**Crystals that contain arsenic: mean nearest-neighbour distance, density and formation energy**

Here we list mean nearest-neighbour distance, density and formation energy for 13 crystals that contain arsenic. The calculations used MS-PBEl and were run in VASP.

| crystal | mean nearest-neighbour distance (Å) | density (g/cm³) | formation energy (eV/atom) |
|---|---|---|---|
| BAs (wurtzite) | 2.0755 | 5.1 | -0.085 |
| In4Sb3As (Amm2) | 2.7586 | 5.5 | -0.131 |
| BAs (rock salt) | 2.2934 | 5.9 | 0.865 |
| Co3As (Pm-3n) | 2.3327 | 9.0 | 0.017 |
| Fe3As (Pm-3n) | 2.3651 | 8.3 | -0.085 |
| Cd4GeSn3As8 (C2) | 2.5884 | 5.5 | -0.110 |
| BAs (NiAs type) | 2.3098 | 5.8 | 0.969 |
| Cu3As (Pm-3n) | 2.4125 | 8.6 | 0.075 |
| Al4Sb3As (Amm2) | 2.5928 | 4.0 | -0.256 |
| Ru3As (Pm-3n) | 2.4897 | 11.1 | 0.559 |
| CaInAsO (P6_3mc) | 2.3142 | 4.6 | -1.423 |
| GaB2As3 (Imm2) | 2.1433 | 5.3 | -0.059 |
| Cd4Ge3SnAs8 (C2) | 2.5212 | 5.4 | -0.093 |

In most cases, the density is higher where the formation energy is higher. This is a tendency, not a rule. The trend does not hold for BAs (NiAs type) and Co3As. Formation energy: 0.969 eV/atom for BAs (NiAs type), 0.017 eV/atom for Co3As. Density: 5.8 g/cm³ for BAs (NiAs type), 9.0 g/cm³ for Co3As. So BAs (NiAs type) has the higher formation energy, but its density is lower.